The entries of the following table give the distance to the site's neighbours and substitution energy of 14 sulfur-doped crystals, as computed with r2SCAN in the unnamed plane-wave code.

```
crystal     crystal structure                            defect  mean distance to neighbours (Å)  substitution energy (eV)
BN                          –  S-doped, sheet, cell of 32 atoms                             1.90                      4.94
LiTaO3                    R3c         S-doped, cell of 40 atoms                             2.35                      4.52
Ti4Bi2O11                C2/m         S-doped, cell of 34 atoms                             2.35                      4.18
AlN               zinc blende         S-doped, cell of 54 atoms                             2.20                      3.92
TiTaCN                    R3m         S-doped, cell of 28 atoms                             2.42                      1.61
Ni3O8                     R-3         S-doped, cell of 33 atoms                             1.59                      0.76
Ga4CdSb4Se                R3m         S-doped, cell of 30 atoms                             2.52                      0.20
CdSe                rock salt         S-doped, cell of 54 atoms                             2.78                     −0.12
InCuSe2                 I-42d         S-doped, cell of 32 atoms                             2.40                     −0.17
In3Sb2P                  P3m1         S-doped, cell of 24 atoms                             2.69                     −0.34
Ti3Se4                 P6_3/m         S-doped, cell of 28 atoms                             2.46                     −0.43
BaZnSnSb2              Cmc2_1         S-doped, cell of 30 atoms                             3.21                     −0.62
TiSe                NiAs type         S-doped, cell of 36 atoms                             2.48                     −0.71
Y3SnC                   Pm-3m         S-doped, cell of 35 atoms                             2.60                     −1.55
```

The two ends of the range in distance to the site's neighbours are marked by S-doped BaZnSnSb2, with 3.21 Å, and by S-doped Ni3O8, with 1.59 Å. Sorting the crystals by substitution energy reveals a general tendency for the distance to the site's neighbours to be smaller where the substitution energy is higher. The trend does not hold for every pair. For S-doped CdSe the substitution energy is −0.12 eV, higher than the −0.71 eV of S-doped TiSe, but the distance to the site's neighbours of S-doped CdSe is 2.78 Å, which is larger than the 2.48 Å found for S-doped TiSe. S-doped LiTaO3 and S-doped Ni3O8 also go against the tendency. Although the substitution energy of S-doped LiTaO3 is higher (4.52 eV compared with 0.76 eV for S-doped Ni3O8), its distance to the site's neighbours of 2.35 Å is larger than the 1.59 Å found for S-doped Ni3O8. Separating the table into the 3 crystals that contain antimony and the rest gives mean values of the distance to the site's neighbours of 2.81 Å and 2.32 Å respectively. The defects are neutral, and their energies refer to atoms exchanged with the pure elements.